### Point defects in crystals that contain zinc: distance to the site's neighbours and change in volume per atom

Consider 10 point defects in crystals that contain zinc. For each of them, distance to the site's neighbours and change in volume per atom were calculated with PET-OMAD-S, using UPET, and the results are collected in the table.

```
crystal,crystal structure,defect,mean distance to neighbours (Å),change in volume (%)
MgZn4O5,I-4m2,12.5% Al,1.8046,-0.19
ZnSnTeSe,R3m,"Bi-doped, cell of 28 atoms",3.0091,0.92
TiZnNiCu,P4mm,25% Fe,2.7009,-0.48
Zn3HgSe2S2,Cm,8.33% Al,2.3403,0.52
Ba3Zn3P2TeO14,P321,"Ge-doped, cell of 46 atoms",1.7582,0.96
ZnMoO4,P2/c,"P-doped, cell of 48 atoms",2.1127,2.61
Mg2Zn2Hg3Te7,Cm,4.76% Sb,2.6760,-0.12
NaZnAs,P4/nmm,"25% Te, +2.25% biaxial strain in the (001) plane",2.8181,4.12
LiZnSb,P6_3mc,"Ga-doped, cell of 24 atoms",2.7891,0.85
Zn3Sn2PbP6,P-4m2,"Se-doped, cell of 24 atoms",2.6084,1.86
```

The change in volume per atom ranges from −0.48 % for TiZnNiCu with 25% Fe up to 4.12 % for NaZnAs with 25% Te. Plotted against each other, change in volume per atom and distance to the site's neighbours would show no clear trend in this table.